# Calculated mean nearest-neighbour distance, surface energy and work function of films that contain tantalum

The following table collects mean nearest-neighbour distance, surface energy and work function for 9 films that contain tantalum. These are calculated values, obtained with PBEsol using the unnamed plane-wave code.

| crystal | crystal structure | film | mean nearest-neighbour distance (Å) | surface energy (J/m²) | work function (eV) |
|---|---|---|---|---|---|
| TaWMo3(010) | Cm | 4.5 Å | 2.5568 | 3.14 | 4.557 |
| TaNbAsP(010) | Imm2 | 5.1 Å | 2.4970 | 2.84 | 4.497 |
| ZrTa4C5(100) | C2/m | 13.7 Å | 2.1348 | 3.86 | 4.462 |
| TaGe2(0001) | P6_222 | 17.9 Å | 2.6182 | 1.98 | 4.440 |
| TaWMo(100) | Fmm2 | 4.8 Å | 2.5264 | 3.78 | 4.087 |
| TaWN2(010) | Cm | 7.6 Å | 1.9777 | 1.60 | 3.992 |
| ZrTaC2(010) | C2/m | 4.8 Å | 2.1794 | 3.68 | 3.769 |
| TiTa2Nb2N5(100) | C2/m | 10.4 Å | 2.0837 | 1.97 | 3.426 |
| Ta4N5(001) | I4/m | 6.4 Å | 2.0502 | 1.64 | 2.873 |

Among the crystals in the table, TaWMo3(010) has the largest work function (4.557 eV), and Ta4N5(001) has the smallest work function (2.873 eV). Crystals with a larger mean nearest-neighbour distance tend to have a larger work function as well.

The tendency is not without exceptions. Compare TaGe2(0001) with TaNbAsP(010): the mean nearest-neighbour distance of TaGe2(0001), 2.6182 Å, is larger than the 2.4970 Å of TaNbAsP(010), and yet the work function of TaGe2(0001), 4.440 eV, is smaller than that of TaNbAsP(010), 4.497 eV. TaWMo(100) and ZrTa4C5(100) also go against the tendency. TaWMo(100) has the larger mean nearest-neighbour distance of the two, 2.5264 Å compared with 2.1348 Å, but its work function of 4.087 eV is smaller than the 4.462 eV of ZrTa4C5(100). If we take the 3 crystals that contain nitrogen, their mean work function is 3.430 eV. For the remaining crystals it is 4.302 eV.